Using SIESTA with RPBE, we calculated the work function and density of states near the Fermi level of 10 films with (10-10) faces. The results are tabulated here. Geometry relaxation had been carried out with PBE before these calculations.

| crystal | crystal structure | film | work function (eV) | DOS within 0.2 eV of the Fermi level (states/eV per atom) |
|---|---|---|---|---|
| Mn3CdTe4(10-10) | P-3m1 | 7.3 Å | 4.5 | 0.62 |
| CoCu(10-10) | P-3m1 | 6.5 Å | 4.4 | 0.79 |
| Ru(10-10) | hcp | 9.4 Å | 4.3 | 1.40 |
| Co3Mo(10-10) | P6_3/mmc | 4.4 Å | 4.1 | 1.19 |
| NbReSi(10-10) | P-62m | 17.8 Å | 4.0 | 0.57 |
| Al(10-10) | – | 7 Å, Al at the surface | 3.9 | 0.44 |
| ZrTi2C3(10-10) | P-3m1 | 11.0 Å | 3.3 | 0.49 |
| Hf2CrN3(10-10) | P-3m1 | 11.0 Å | 3.2 | 0.41 |
| HfNi2Sb(10-10) | P6_3/mmc | 11.0 Å | 3.2 | 0.65 |
| HfTa2O6(10-10) | P-3m1 | 12.6 Å | 2.9 | 0.37 |

The data show a tendency for density of states near the Fermi level to be higher where work function is larger. An exception is Mn3CdTe4(10-10), whose work function of 4.5 eV exceeds that of Co3Mo(10-10) (4.1 eV), yet whose density of states near the Fermi level (0.62 states/eV per atom) is lower than that of Co3Mo(10-10) (1.19 states/eV per atom). Densities of states near the Fermi level range from 0.37 states/eV per atom for HfTa2O6(10-10) to 1.40 states/eV per atom for Ru(10-10).